For 15 crystals of four elements, the density and maximum zone-centre phonon frequency without LO shift were calculated with PET-OMAD-S using UPET 0.3.1. The results are collected in the following table.

| crystal | structure | density (g/cm³) | max. phonon at Γ, no LO shift (cm⁻¹) |
|---|---|---|---|
| ZrTaV2Ge2 | P4mm | 9.200 | 305.43 |
| MgPb2TeO6 | Fm-3m | 8.461 | 749.38 |
| Zr2Nb2VN5 | R3m | 7.665 | 579.03 |
| TiTa2Al8Mo | Imm2 | 6.446 | 366.49 |
| YScInN3 | P-3m1 | 6.368 | 600.96 |
| In2B4Sb5N | P3m1 | 6.257 | 995.97 |
| SrHfB4C4 | P4/m | 6.041 | 1354.41 |
| Ga4SbAs2N | Pmm2 | 5.704 | 413.62 |
| Al2InCuO4 | P-6m2 | 5.642 | 767.01 |
| Al2In3BN6 | P3m1 | 5.594 | 1149.19 |
| YAlGa4N6 | P3m1 | 5.428 | 744.78 |
| AlGa2InSb4 | Cm | 5.294 | 306.05 |
| MgZnCdTe3 | P6_3mc | 5.086 | 275.11 |
| Zn2BeSeS2 | P3m1 | 4.224 | 579.44 |
| NaSeCN | R3m | 2.445 | 2033.16 |

Of the crystals in the table, ZrTaV2Ge2 has the highest density (9.200 g/cm³) and NaSeCN the lowest (2.445 g/cm³). Within this set, the maximum zone-centre phonon frequency without LO shift shows no evident dependence on the density. A similar density does not imply a similar maximum zone-centre phonon frequency without LO shift: Ga4SbAs2N (5.704 g/cm³) and Al2In3BN6 (5.594 g/cm³) have values of the maximum zone-centre phonon frequency without LO shift of 413.62 cm⁻¹ and 1149.19 cm⁻¹.